## Computed work function and density of states near the Fermi level of some films that contain germanium

The table below lists the work function and density of states near the Fermi level of 9 films that contain germanium, as calculated with optB88-vdW in CP2K 2026.2. The calculations use structures that had previously been relaxed with PBE.

<table>
<tr><th>crystal</th><th>crystal structure</th><th>film</th><th>work function (eV)</th><th>DOS within 0.2 eV of the Fermi level (states/eV per atom)</th></tr>
<tr><td>Ge3S2O4(001)</td><td>–</td><td>9 Å, S at the surface</td><td>4.80</td><td>0.081</td></tr>
<tr><td>Si3GeSnC3(11-20)</td><td>P3m1</td><td>8.4 Å</td><td>4.69</td><td>0.225</td></tr>
<tr><td>Ge3Se2O4(001)</td><td>–</td><td>9 Å, Se at the surface</td><td>5.13</td><td>0.361</td></tr>
<tr><td>Pt3Ge2(100)</td><td>Cmcm</td><td>7.1 Å</td><td>5.08</td><td>0.480</td></tr>
<tr><td>MoSiGe(100)</td><td>I4mm</td><td>4.9 Å</td><td>4.91</td><td>0.554</td></tr>
<tr><td>CaPd2Ge2(100)</td><td>I4/mmm</td><td>6.5 Å</td><td>4.19</td><td>0.578</td></tr>
<tr><td>TaGe2(0001)</td><td>P6_222</td><td>13.6 Å</td><td>4.54</td><td>0.637</td></tr>
<tr><td>Ti2Si3Ge(100)</td><td>C2</td><td>6.4 Å</td><td>4.53</td><td>0.664</td></tr>
<tr><td>ZrHfGe2(100)</td><td>Pmmn</td><td>4.0 Å</td><td>3.74</td><td>1.026</td></tr>
</table>

The work function ranges from 3.74 eV for ZrHfGe2(100) to 5.13 eV for Ge3Se2O4(001). On the whole, the work function is smaller where the density of states near the Fermi level is higher, though the tendency is not without exceptions. Compare Ge3Se2O4(001) with Ge3S2O4(001). The density of states near the Fermi level of Ge3Se2O4(001) is 0.361 states/eV per atom, that of Ge3S2O4(001) 0.081 states/eV per atom, and yet the work function of Ge3Se2O4(001) (5.13 eV) is larger than that of Ge3S2O4(001) (4.80 eV).